## Molybdenum vacancies: outward shift of the neighbours and defect formation energy

Calculations with r2SCAN+D3(BJ) in VASP gave the outward shift of the neighbours and defect formation energy listed here. The table holds 15 molybdenum vacancies.

| crystal | crystal structure | defect | mean outward shift of neighbours (Å) | defect formation energy (eV) |
|---|---|---|---|---|
| NbWMo2Se8 | Pmm2 | Mo vacancy (site 2 of 2), cell of 23 atoms | 0.00 | 5.65 |
| WMo3Se8 | P-6m2 | Mo vacancy (site 1 of 2), cell of 35 atoms | 0.01 | 5.73 |
| TaMoS4 | P-6m2 | Mo vacancy, cell of 23 atoms | 0.06 | 7.11 |
| WMo3Se2S6 | Cm | Mo vacancy (site 1 of 3), cell of 23 atoms | 0.03 | 6.05 |
| WMoTeSe3 | P3m1 | Mo vacancy (next to 3 Se and 3 Te), cell of 35 atoms | −0.03 | 4.15 |
| WMo3Se4S4 | P3m1 | Mo vacancy (site 3 of 3), cell of 35 atoms | 0.04 | 6.04 |
| W2Mo2Se3S5 | P3m1 | Mo vacancy (site 2 of 2), cell of 35 atoms | 0.03 | 6.07 |
| TaMoSe2S2 | P-6m2 | Mo vacancy, cell of 23 atoms | 0.00 | 5.56 |
| NbMo3Se8 | P-6m2 | Mo vacancy (site 1 of 2), cell of 35 atoms | 0.04 | 5.76 |
| W2Mo2SeS7 | P3m1 | Mo vacancy (site 1 of 2), cell of 35 atoms | 0.07 | 7.09 |
| NbMoSe4 | P-6m2 | Mo vacancy, cell of 23 atoms | 0.03 | 5.51 |
| TiMoS4 | R3m | Mo vacancy, cell of 23 atoms | 0.10 | 6.40 |
| MoSe2 | P6_3/mmc | Mo vacancy, cell of 23 atoms | −0.04 | 5.68 |
| Mo2TeSe3 | P3m1 | Mo vacancy (next to 3 Se and 3 Te), cell of 23 atoms | −0.06 | 4.03 |
| Mo4TeSeS6 | Cm | Mo vacancy (site 4 of 4), cell of 23 atoms | −0.02 | 5.07 |

Defect formation energy and outward shift of the neighbours tend to go together. Where the defect formation energy is higher, the outward shift of the neighbours is usually larger too. Compare the Mo vacancy in MoSe2 with the Mo vacancy in NbMoSe4. The Mo vacancy in MoSe2 has the higher defect formation energy: 5.68 eV against 5.51 eV. Its outward shift of the neighbours is smaller, though: −0.04 Å against 0.03 Å. Compare the Mo vacancy in NbMo3Se8 and the Mo vacancy in MoSe2. The defect formation energy is almost equal (5.76 eV, 5.68 eV). The outward shift of the neighbours is not (0.04 Å, −0.04 Å). The mean outward shift of the neighbours is −0.04 Å for the 3 crystals that contain tellurium, and 0.03 Å for the others. The Mo vacancy in TiMoS4 has the largest outward shift of the neighbours, at 0.10 Å. The Mo vacancy in Mo2TeSe3 has the smallest, at −0.06 Å. The defects are neutral. Their energies are for atoms exchanged with the pure elements.